# Computed density and volume per atom of selected crystals that contain beryllium

I calculated the density and volume per atom for 13 crystals that contain beryllium with PBE, using VASP, and list the results below. The mean atomic mass column comes from the formula alone, not from the calculations.

```
crystal,structure,density (g/cm³),mean atomic mass (u),volume per atom (Å³)
Be2S,P6/mmm,2.359,16.69,11.8
Sr2Be,cubic Laves,2.534,61.42,40.2
BeS4,Im-3m,2.734,27.45,16.7
MgBe2SeS2,P-4m2,2.876,30.90,17.8
Be2Se,antifluorite,3.489,32.33,15.4
Be2Se,P6_3/mmc,3.846,32.33,14.0
BeAs,zinc blende,4.010,41.97,17.4
ZnBe3Se4,Amm2,4.484,51.04,18.9
La3Be4,P-43m,4.519,64.68,23.8
Be2Sb,I4/mmm,4.686,46.59,16.5
Be3Mo,Pm-3n,4.872,30.75,10.5
BeTe6,P-42m,5.063,110.66,36.3
Be2Pd,I4/mcm,5.764,41.48,11.9
```

Where the volume per atom is larger, the mean atomic mass tends to be higher too. The tendency does not hold for BeS4 and Be2Pd. Although BeS4 has the larger volume per atom, 16.7 Å³ compared with 11.9 Å³, its mean atomic mass of 27.45 u is lower than the 41.48 u of Be2Pd. Of all entries, Sr2Be shows the largest volume per atom (40.2 Å³) and Be3Mo the smallest (10.5 Å³).